Listed are 7 crystals that contain silicon with their electronic permittivity and mean nearest-neighbour distance, as calculated in VASP with PBEsol.

| crystal | structure | electronic relative permittivity | mean nearest-neighbour distance (Å) |
|---|---|---|---|
| Si2SnC3 | I-4m2 | 7.979 | 1.9472 |
| Si3SnC4 | P3m1 | 7.819 | 1.9086 |
| ZrSiO4 | P2_1/c | 4.757 | 1.8249 |
| Lu2TaNbSi4O16 | P-4m2 | 4.310 | 1.7138 |
| SiO2 | I4_1/amd | 3.256 | 1.7655 |
| TiSiCO6 | P2 | 3.164 | 1.5064 |
| SiO2 | P4_32_12 | 2.254 | 1.6200 |

The mean nearest-neighbour distance ranged from 1.5064 Å for TiSiCO6 to 1.9472 Å for Si2SnC3. Where the electronic permittivity was higher, the mean nearest-neighbour distance was mostly larger too. The comparison of Lu2TaNbSi4O16 with SiO2 (I4_1/amd) ran the other way. With 4.310 against 3.256, Lu2TaNbSi4O16 had the higher electronic permittivity, yet its mean nearest-neighbour distance of 1.7138 Å was smaller than the 1.7655 Å of SiO2 (I4_1/amd).